Here we collect 11 crystals that contain manganese and their volume per atom, formation energy and net spin moment per atom. Every value was calculated with PBE+U, using VASP 6.6.1.

```
crystal,structure,volume per atom (Å³),formation energy (eV/atom),net moment per atom (μB)
CaMnNiO4,Pmmn,11.93,-2.12,0.00
MnAgBO3,C2/c,12.19,-1.93,0.00
K3Mn2NiF9,P6_3/mmc,15.20,-2.89,0.00
TaMnGaO5,C2/c,12.64,-2.64,0.00
MnMoPb2O6,C2/m,13.57,-1.85,0.00
Ba3TaMnO7,Aea2,15.36,-3.08,0.33
CsMnZn3F9,P-6c2,20.18,-2.73,0.36
Mn7Fe4CuO16,C222,11.43,-1.84,0.71
MnCrAg2F7,Imma,14.60,-2.38,0.73
BaMn4Cu3O12,Im-3,10.61,-1.67,0.75
MgMn7O12,R-3,10.38,-2.01,1.35
```

Of all crystals in the table, CsMnZn3F9 has the largest volume per atom (20.18 Å³) and MgMn7O12 the smallest volume per atom (10.38 Å³). On the whole, the volume per atom and the formation energy move in opposite directions: a larger volume per atom tends to come with a lower formation energy. The trend breaks for MnMoPb2O6 and CaMnNiO4. MnMoPb2O6 has a volume per atom of 13.57 Å³ and CaMnNiO4 one of 11.93 Å³, yet the formation energy is -1.85 eV/atom for MnMoPb2O6 and -2.12 eV/atom for CaMnNiO4, so higher for MnMoPb2O6.